**Crystals that contain nickel compared by shear modulus, volume per atom and elastic constant C11**

Below are shear modulus, volume per atom and elastic constant C11 of 12 crystals that contain nickel, calculated with MACE-MPA-0 using MACE.

```
crystal       structure  shear modulus (GPa)  volume per atom (Å³)  C11 (GPa)
Ni6Si2Ge          P-62m                   76                  11.3      314.7
InFeCo4NiSb        R-3m                   44                  13.0      292.5
MnNi3        Cu3Au type                  100                  11.4      285.9
Ni3HgC            Pm-3m                   63                  11.5      270.4
Ti3Ni3Si2Ge       P-62m                   71                  13.5      216.8
Al4CoNi          P4/nmm                   47                  15.0      171.7
MnGaNi2         Heusler                   45                  12.3      167.4
ScNiPtSi2          I4mm                   24                  15.2      160.1
CoNiRuGe6          P3m1                   31                  16.1      155.3
CaCoNiAs2         I-4m2                   32                  16.6      153.8
La2NiS4          I4/mmm                   23                  22.7      113.8
NiSn3P4           I-42m                   15                  22.9       86.0
```

The elastic constant C11 ranges from 86.0 GPa for NiSn3P4 to 314.7 GPa for Ni6Si2Ge. Where the volume per atom is larger, the elastic constant C11 is mostly lower. InFeCo4NiSb and Ni3HgC go against this: InFeCo4NiSb has the larger volume per atom (13.0 Å³ vs 11.5 Å³), yet its elastic constant C11 is higher (292.5 GPa vs 270.4 GPa).

Not all of these crystals are known to be makeable, and some exist only as calculations. These results don't settle that.